Table: electron affinity and minimum direct gap for films with (110) faces

Below are 7 films with (110) faces with their electron affinity and minimum direct gap, as calculated in SIESTA with LDA.

| crystal | crystal structure | film | electron affinity (eV) | minimum direct gap (eV) |
|---|---|---|---|---|
| CsRb2I3(110) | – | 10 Å, Rb at the surface | 2.0 | 3.00 |
| SrSe(110) | rock salt | 15.4 Å | 2.1 | 1.80 |
| CuBr(110) | zinc blende | 6.1 Å | 4.1 | 1.48 |
| GaAs(110) | zinc blende | 10.0 Å | 4.3 | 1.10 |
| Hg3TeSe2(110) | – | 7 Å, Se at the surface | 4.9 | 0.73 |
| Sc2Ga3N5(110) | – | 8 Å, Sc at the surface | 2.5 | 0.65 |
| MgGeAs2(110) | I-42d | 6.3 Å | 4.8 | 0.42 |

Of all crystals in the table, CsRb2I3(110) has the largest minimum direct gap (3.00 eV) and MgGeAs2(110) the smallest minimum direct gap (0.42 eV). There is a rough trend that the minimum direct gap is smaller where the electron affinity is larger. GaAs(110) and Sc2Ga3N5(110) go the other way. Although the electron affinity of GaAs(110) (4.3 eV) is larger than that of Sc2Ga3N5(110) (2.5 eV), the minimum direct gap of GaAs(110) (1.10 eV) is larger than that of Sc2Ga3N5(110) (0.65 eV).